## Work function and density of states near the Fermi level of films with (110) faces

What follows is a table of 8 films with (110) faces together with their work function and density of states near the Fermi level, each value calculated with PBE in CP2K. A prior relaxation with PBEsol provided the crystal structures on which these calculations are based.

```
crystal         crystal structure    film  work function (eV)  DOS within 0.2 eV of the Fermi level (states/eV per atom)
Li2GaPt(110)                F-43m   4.2 Å                3.47                                                        0.3
LiInAgPd(110)               F-43m   4.5 Å                4.08                                                        0.3
TiN(110)                rock salt   8.9 Å                3.03                                                        0.4
HfN(110)                rock salt   7.9 Å                3.58                                                        0.6
TaWO4(110)                 I4_1md   9.8 Å                4.88                                                        0.3
CoSi2(110)               fluorite  11.3 Å                4.93                                                        0.5
ZnAlIr4B4(110)               C2/m  11.3 Å                4.89                                                        0.5
MgRh(110)               CsCl type  10.9 Å                4.32                                                        0.8
```

Looking at the work function column, CoSi2(110) stands at the top with 4.93 eV, whereas TiN(110), at 3.03 eV, has the smallest work function of the table. No clear connection between the work function and the density of states near the Fermi level can be seen in these results.